### Distance to the site's neighbours and change in volume per atom of point defects in crystals that contain zinc

The table lists distance to the site's neighbours and change in volume per atom for 18 point defects in crystals that contain zinc. We compute every value with PBEsol, running the unnamed code.

```
crystal        crystal structure                      defect  mean distance to neighbours (Å)  change in volume (%)
Zn2CdHgTe2Se2                 Pm                      25% Sb                            2.945                 1.415
BaHfZn2                   P4/mmm  Zr-doped, cell of 32 atoms                            2.830                 0.292
ZnIn2SnAs4                 I-42m  Te-doped, cell of 32 atoms                            2.824                 2.243
MgZn2Te2Se                    Cm                    16.7% Cl                            2.780                 1.872
Zn3Al2Se6                     R3  Sn-doped, cell of 44 atoms                            2.713                 1.091
BaZnSO                      Cmcm  Sr-doped, cell of 32 atoms                            2.702                -1.115
ZnCu2GeTe4                   I-4  Ga-doped, cell of 32 atoms                            2.654                 0.955
ZnCdSn2As4                   I-4  In-doped, cell of 40 atoms                            2.644                 1.756
ZnSnAs2                    I-42d  Au-doped, cell of 32 atoms                            2.496                 0.527
Cu2ZnSnS4                    I-4  Cd-doped, cell of 32 atoms                            2.484                -0.234
ZnTe                 zinc blende   C-doped, cell of 32 atoms                            2.413                -1.690
Zn3P2                   P4_2/nmc  As-doped, cell of 40 atoms                            2.410                 0.659
Mg5ZnO6                     Amm2  Na-doped, cell of 48 atoms                            2.210                 0.751
BaZn2O3                     Immm                      10% In                            2.154                 3.097
ZnSiO3                       R-3  In-doped, cell of 40 atoms                            2.106                 3.660
Ba2ZnAsN                  P2_1/m  In-doped, cell of 40 atoms                            2.094                 1.081
Mg2ZnO3                    P-3m1                     4.17% N                            2.056                 0.150
MgZnO2                      P3m1                    16.7% Mn                            2.019                 0.930
```

The distance to the site's neighbours runs from 2.019 Å for MgZnO2 with 16.7% Mn up to 2.945 Å for Zn2CdHgTe2Se2 with 25% Sb. Knowing the change in volume per atom of a crystal here tells us little about its distance to the site's neighbours. Averaging the distance to the site's neighbours over the 3 crystals that contain selenium gives 2.813 Å. Over the remaining crystals it gives 2.406 Å.